Data brief: work function and density of states near the Fermi level of films with (100) faces

The table lists work function and density of states near the Fermi level for 13 films with (100) faces. All values were calculated with rev-vdW-DF2 in VASP 6.6.1. These calculations start from structures relaxed with PBE.

| crystal | crystal structure | film | work function (eV) | DOS within 0.2 eV of the Fermi level (states/eV per atom) |
|---|---|---|---|---|
| Zr2HfN3(100) | C2/m | 20.6 Å | 2.68 | 0.354 |
| Y2BiO2(100) | I4/mmm | 9.7 Å | 3.24 | 0.203 |
| TiSi(100) | Pnma | 16.3 Å | 3.25 | 0.538 |
| Zn2Al5(100) | C2/m | 9.4 Å | 4.18 | 0.437 |
| WMo(100) | Cmmm | 7.9 Å | 4.33 | 1.313 |
| TaAl3(100) | I4/mmm | 7.7 Å | 4.55 | 0.538 |
| HfPtGe2(100) | Pmn2_1 | 7.7 Å | 4.59 | 0.647 |
| TaNiSi2(100) | Pmn2_1 | 8.2 Å | 4.63 | 0.442 |
| MnAlGe(100) | P4/nmm | 9.7 Å | 4.75 | 0.569 |
| WP2(100) | C2/m | 14.9 Å | 4.87 | 0.448 |
| Pd2SiGe(100) | Pmn2_1 | 3.5 Å | 4.93 | 0.405 |
| AlIn2SbP2(100) | I4mm | 7.4 Å | 5.07 | 0.340 |
| VO2(100) | rutile | 11.5 Å | 6.08 | 0.484 |

For density of states near the Fermi level, WMo(100) leads with 1.313 states/eV per atom. Y2BiO2(100) comes last with 0.203 states/eV per atom. Knowing the density of states near the Fermi level of a crystal here says little about its work function.